### Films that contain arsenic: mean nearest-neighbour distance, band gap and surface energy

Calculated with PBEsol in VASP, the mean nearest-neighbour distance, band gap and surface energy of 15 films that contain arsenic are listed here.

| crystal | crystal structure | film | mean nearest-neighbour distance (Å) | band gap (eV) | surface energy (J/m²) |
|---|---|---|---|---|---|
| Cd2AsI(11-20) | R3m | 6.7 Å | 2.6204 | 1.430 | 0.23 |
| GaInAsN(11-20) | R3m | 3.6 Å | 2.0868 | 1.298 | 0.08 |
| As2Te2S(010) | Cm | 3.9 Å | 2.4413 | 1.225 | 0.13 |
| Al4SbAs2P(010) | Cm | 8.1 Å | 2.4237 | 0.965 | 0.72 |
| GaIn3As2P2(010) | Cm | 10.4 Å | 2.4668 | 0.869 | 0.62 |
| GaIn2As2P(010) | Imm2 | 8.3 Å | 2.5034 | 0.805 | 0.62 |
| In3As2N(100) | Imm2 | 8.0 Å | 2.2889 | 0.756 | 0.56 |
| Sr4As2O(100) | I4/mmm | 9.6 Å | 2.7160 | 0.523 | 0.71 |
| Ga5As3P2(11-20) | R3m | 5.9 Å | 2.3898 | 0.205 | 0.79 |
| Al2BAsP2(100) | Imm2 | 5.5 Å | 2.1107 | 0.176 | 1.04 |
| LiMnAs(100) | P4/nmm | 7.6 Å | 2.3890 | 0.000 | 0.87 |
| TaNbAsP(010) | Imm2 | 10.2 Å | 2.5118 | 0.000 | 2.79 |
| LaCo2As2(101) | I4/mmm | 11.2 Å | 2.4081 | 0.000 | 1.21 |
| TaAs(110) | I4_1md | 3.6 Å | 2.5447 | 0.000 | 2.01 |
| Ca3Ag3AsP2(10-10) | P-62m | 6.0 Å | 2.6498 | 0.000 | 1.12 |

The table shows no clear tendency connecting mean nearest-neighbour distance with surface energy. GaIn2As2P(010) and TaNbAsP(010) match in mean nearest-neighbour distance (2.5034 Å against 2.5118 Å) but not in surface energy (0.62 J/m² against 2.79 J/m²).